Crystals that contain aluminium: density, Poisson's ratio, Debye temperature and elastic constant C33

What follows is a table of 16 crystals that contain aluminium. The density, Poisson's ratio, Debye temperature and elastic constant C33 given for each were calculated in UPET with PET-OMat-S.

| crystal | structure | density (g/cm³) | Poisson's ratio | elastic Debye temperature (K) | C33 (GPa) |
|---|---|---|---|---|---|
| Sc4AlN5 | I4/m | 4.179 | 0.2062 | 875.7 | 364.65 |
| LaAl2As2 | P-3m1 | 4.973 | 0.2975 | 285.4 | 128.40 |
| ZrAlC2 | P4/mmm | 5.031 | 0.2514 | 674.8 | 304.25 |
| Al2Ga3BiAs4 | R3m | 5.033 | 0.2691 | 274.9 | 107.61 |
| ScAlGaN3 | I4mm | 5.060 | 0.2234 | 809.8 | 344.59 |
| Ti4AlCoN2 | P-6m2 | 5.080 | 0.2756 | 589.8 | 286.33 |
| TiAlCu | P3m1 | 5.140 | 0.3558 | 334.1 | 220.05 |
| Al2In3BN6 | P31m | 5.547 | 0.2873 | 543.1 | 379.99 |
| Y3AlInN5 | R3m | 6.059 | 0.3062 | 487.2 | 308.23 |
| LaAlO3 | R-3c | 6.376 | 0.2371 | 628.0 | 373.29 |
| Al3NiCuRu | P4mm | 6.482 | 0.2843 | 484.8 | 205.21 |
| AlCoNi2 | R-3m | 7.284 | 0.3085 | 468.6 | 357.85 |
| Cr3Al2WC2 | P3m1 | 7.351 | 0.2409 | 562.0 | 312.68 |
| LaAl2BiO6 | P4/mmm | 7.540 | 0.2376 | 595.4 | 315.54 |
| ZrTaAlC | P-3m1 | 8.137 | 0.2245 | 452.9 | 263.07 |
| HfTaAlC | P-3m1 | 10.623 | 0.2264 | 412.5 | 275.29 |

The highest Debye temperature in the table belongs to Sc4AlN5 (875.7 K), the lowest to Al2Ga3BiAs4 (274.9 K). Crystals with a higher elastic constant C33 tend to have a higher Debye temperature as well, though the rule is not without exceptions. Compare Al2In3BN6 with ZrAlC2. The elastic constant C33 is 379.99 GPa for Al2In3BN6 and 304.25 GPa for ZrAlC2, so that of Al2In3BN6 is higher. Even so, the Debye temperature of Al2In3BN6, 543.1 K, is lower than that of ZrAlC2, 674.8 K. Compare Sc4AlN5 and AlCoNi2, whose elastic constant C33 values, 364.65 GPa and 357.85 GPa, nearly coincide. The Debye temperature is 875.7 K for Sc4AlN5 and 468.6 K for AlCoNi2, a clear difference. Among the 5 crystals that contain nitrogen, the mean Debye temperature is 661.1 K. The remaining crystals have a mean of 470.3 K.